**Density, volume per atom and minimum direct gap across crystals of space group P3m1**

I ran r2SCAN calculations in GPAW for 9 crystals of space group P3m1. The table gives their density, volume per atom and minimum direct gap. Unlike the other columns, the mean atomic mass is fixed by the formula.

| crystal | density (g/cm³) | volume per atom (Å³) | minimum direct gap (eV) | mean atomic mass (u) |
|---|---|---|---|---|
| KYMgH6 | 2.7 | 10.6 | 2.8 | 18 |
| SiGe2C3 | 4.9 | 11.7 | 2.5 | 35 |
| LaYO3 | 6.1 | 15.0 | 4.9 | 55 |
| B3Sb2As | 5.9 | 16.6 | 1.2 | 58 |
| MgZn2Se2S | 5.2 | 18.5 | 1.0 | 58 |
| SiGe5 | 4.8 | 22.4 | 0.7 | 65 |
| AlIn3AsP3 | 4.5 | 25.0 | 1.1 | 67 |
| ZnCd2Se3 | 5.5 | 26.6 | 1.1 | 88 |
| Mg4Te2SeS | 3.3 | 28.9 | 2.3 | 58 |

Crystals with a higher mean atomic mass mostly have a smaller minimum direct gap. It is a tendency, not a strict rule. Compare ZnCd2Se3 with SiGe5. ZnCd2Se3 has the higher mean atomic mass of the two, 88 u against 65 u. Its minimum direct gap is still larger, 1.1 eV against 0.7 eV.